## Table: maximum atomic spin moment and gap between filled and empty levels for point defects in crystals that contain oxygen

We ran r2SCAN calculations in GPAW 26.7.0 on 9 point defects in crystals that contain oxygen and collected their maximum atomic spin moment and gap between filled and empty levels in the table below.

| crystal | crystal structure | defect | max. spin moment of an atom (μB) | gap between filled and empty levels (eV) |
|---|---|---|---|---|
| MgCr2O4 | I4_1/amd | H interstitial, cell of 29 atoms | 3.3 | 0.559 |
| MgV2O6 | C2/m | O vacancy (3-fold site), cell of 26 atoms | 1.5 | 0.374 |
| GeSn3O8 | R-3 | Sn vacancy, cell of 23 atoms | 0.5 | 0.337 |
| Lu2TaNbO8 | P2 | Nb-on-Lu antisite (site 2 of 2), cell of 24 atoms | 1.3 | 0.299 |
| Al2SiO5 | P-1 | Cd-doped, cell of 32 atoms | 0.3 | 0.175 |
| Cu2O | Pn-3m | H interstitial, cell of 25 atoms | 0.2 | 0.000 |
| ScAsO4 | I4_1/amd | 25% Si | 0.1 | 0.000 |
| Hf2GeSnO6 | – | Nb-doped, sheet, cell of 30 atoms | 0.6 | 0.000 |
| In2O3 | R-3c | 12.5% Cd | 0.1 | 0.000 |

There is a rough trend in the table: a larger maximum atomic spin moment mostly comes with a larger gap between filled and empty levels. An exception to watch for is Nb-doped Hf2GeSnO6. Its maximum atomic spin moment of 0.6 μB is above the 0.3 μB of Cd-doped Al2SiO5, and still its gap between filled and empty levels (0.000 eV) is smaller than that of Cd-doped Al2SiO5 (0.175 eV).